For 17 crystals that contain oxygen, the Young's modulus, Debye temperature and formation energy were calculated with MACE-MPA-0. The program used was MACE. The table below shows the results.

| crystal | Young's modulus (GPa) | elastic Debye temperature (K) | formation energy (eV/atom) |
|---|---|---|---|
| KTe2O6 (Fd-3m) | 124.95 | 433.19 | -1.345 |
| GaSbO4 (P3_121) | 31.68 | 220.12 | -1.566 |
| MgZn3CdO5 (Cm) | 97.62 | 370.61 | -1.710 |
| HfCd4SnO8 (P2/m) | 117.52 | 333.54 | -1.839 |
| Ta3NbN4O4 (Cm) | 173.34 | 406.30 | -1.958 |
| TiZnO3 (C2/m) | 109.39 | 442.32 | -2.466 |
| ScPO4 (Cmmm) | 309.97 | 863.74 | -2.590 |
| Ca2GeO4 (Pbam) | 172.85 | 579.32 | -2.596 |
| Ti3Pb2O8 (C2/m) | 97.74 | 335.90 | -2.637 |
| TaNb3O8 (Cmmm) | 204.63 | 489.50 | -2.652 |
| Ca3ZnO4 (R-3m) | 118.96 | 475.71 | -2.653 |
| Sr2HfPbO6 (C2/m) | 172.62 | 405.51 | -2.710 |
| Ba3Zr2SnO9 (P-3m1) | 209.90 | 488.31 | -3.044 |
| Y3InO6 (Pc) | 150.29 | 438.67 | -3.147 |
| LuNbO4 (Pmc2_1) | 166.32 | 421.65 | -3.192 |
| YScAl2O6 (P-3m1) | 221.26 | 671.69 | -3.377 |
| NdYO3 (P3m1) | 86.03 | 303.59 | -3.559 |

The Debye temperature and the Young's modulus tend to rise together: a higher Debye temperature usually goes with a higher Young's modulus. The tendency does not hold for TiZnO3 and Sr2HfPbO6. For TiZnO3, the Debye temperature is 442.32 K and the Young's modulus is 109.39 GPa. For Sr2HfPbO6, they are 405.51 K and 172.62 GPa. So TiZnO3 has the higher Debye temperature but the lower Young's modulus. Of all crystals in the table, ScPO4 has the highest Debye temperature and GaSbO4 the lowest.